Computed density and lattice parameter a for crystals of space group P6/mmm that contain oxygen

For 8 crystals of space group P6/mmm that contain oxygen, the table gives the density and lattice parameter a as LDA calculations in VASP yield them. The mean atomic mass in the table follows from the formula and not from the calculations.

| crystal | density (g/cm³) | a (Å) | mean atomic mass (u) |
|---|---|---|---|
| Cs2Zn3N2O | 3.9 | 6.096 | 63 |
| WSO6 | 5.2 | 7.039 | 39 |
| TeSeO6 | 4.7 | 7.064 | 38 |
| WSeO6 | 5.5 | 7.163 | 45 |
| CrWO6 | 5.0 | 7.182 | 41 |
| ReSeO6 | 5.4 | 7.184 | 45 |
| WMoO6 | 5.3 | 7.359 | 47 |
| WO3 | 6.5 | 7.376 | 58 |

- The lattice parameter a ranges from 6.096 Å for Cs2Zn3N2O to 7.376 Å for WO3.
- Crystals with a higher density tend to have a larger lattice parameter a as well.
- WSeO6 and WMoO6 run against this trend: WSeO6 has the higher density (5.5 g/cm³ against 5.3 g/cm³), yet its lattice parameter a is smaller, 7.163 Å against 7.359 Å.
- Of the crystals in the table, 5 contain tungsten. Their mean lattice parameter a is 7.224 Å, against 6.781 Å for the remainder.